# Formation energy, volume per atom and density of crystals that contain niobium

For 10 crystals that contain niobium, the formation energy, volume per atom and density were calculated with rSCAN using VASP, and the results are collected in the table below. Not all of these crystals are necessarily obtainable in practice. Some exist only on paper, and calculations like these cannot settle the question.

<table>
<tr><th>crystal</th><th>structure</th><th>formation energy (eV/atom)</th><th>volume per atom (Å³)</th><th>density (g/cm³)</th></tr>
<tr><td>Nb3Bi</td><td>Pm-3n</td><td>−0.036</td><td>19.361</td><td>10.457</td></tr>
<tr><td>Nb3Sb</td><td>Pm-3n</td><td>−0.350</td><td>18.573</td><td>8.951</td></tr>
<tr><td>Nb6AlSb</td><td>Pm-3</td><td>−0.273</td><td>18.126</td><td>8.087</td></tr>
<tr><td>NbCrC2</td><td>R-3m</td><td>−0.248</td><td>10.242</td><td>6.847</td></tr>
<tr><td>Sr2NbPbO6</td><td>P4/mmm</td><td>−2.490</td><td>14.925</td><td>6.357</td></tr>
<tr><td>Nb3GeSnC3</td><td>Pmm2</td><td>0.371</td><td>16.938</td><td>6.202</td></tr>
<tr><td>Sr2ScNbO6</td><td>P4/mmm</td><td>−3.333</td><td>13.467</td><td>5.045</td></tr>
<tr><td>ZrTi2NbSi8</td><td>Pmm2</td><td>−0.533</td><td>15.004</td><td>4.653</td></tr>
<tr><td>Ca2ScNbO6</td><td>P4/mmm</td><td>−3.227</td><td>13.031</td><td>4.002</td></tr>
<tr><td>Li2NbVO6</td><td>Fm-3m</td><td>−2.405</td><td>11.236</td><td>3.750</td></tr>
</table>

The volume per atom ranges from 10.242 Å³ for NbCrC2 to 19.361 Å³ for Nb3Bi. The volume per atom and the density broadly move together. A crystal with a larger volume per atom will usually have a higher density, though not always. The trend does not hold everywhere. Compare ZrTi2NbSi8 and NbCrC2, with a volume per atom of 15.004 Å³ and 10.242 Å³ respectively. Although ZrTi2NbSi8 has the larger volume per atom, its density of 4.653 g/cm³ is lower than the 6.847 g/cm³ found for NbCrC2. For any crystal, the density is the mean atomic mass divided by the volume per atom. Taking the mass in u and the volume in Å³, a factor of 1.6605 gives the density in g/cm³.